The table lists the maximum atomic spin moment, gap between filled and empty levels and distance to the site's neighbours of 6 titanium-doped crystals, calculated with PBE in GPAW 26.7.0.

```
crystal    crystal structure                             defect  max. spin moment of an atom (μB)  gap between filled and empty levels (eV)  mean distance to neighbours (Å)
BN                  wurtzite         Ti-doped, cell of 48 atoms                               0.7                                      0.00                             1.89
In2CS                    R3m         Ti-doped, cell of 28 atoms                               0.5                                      0.00                             1.94
Y2O3                    Ia-3         Ti-doped, cell of 40 atoms                               0.7                                      0.53                             2.14
NaYF4                   R-3m         Ti-doped, cell of 24 atoms                               0.8                                      0.00                             2.17
CrCl3                      –  Ti-doped, sheet, cell of 32 atoms                               2.8                                      0.27                             2.42
Na3CaYSe4              P-43m         Ti-doped, cell of 36 atoms                               0.8                                      0.00                             2.56
```

For most crystals in the table, a larger distance to the site's neighbours corresponds to a larger maximum atomic spin moment. The trend is broken by Ti-doped In2CS and Ti-doped BN. With 1.94 Å, Ti-doped In2CS has a larger distance to the site's neighbours than Ti-doped BN with 1.89 Å, but the maximum atomic spin moment of Ti-doped In2CS (0.5 μB) is smaller than that of Ti-doped BN (0.7 μB). The maximum atomic spin moment is largest for Ti-doped CrCl3 (2.8 μB) and smallest for Ti-doped In2CS (0.5 μB).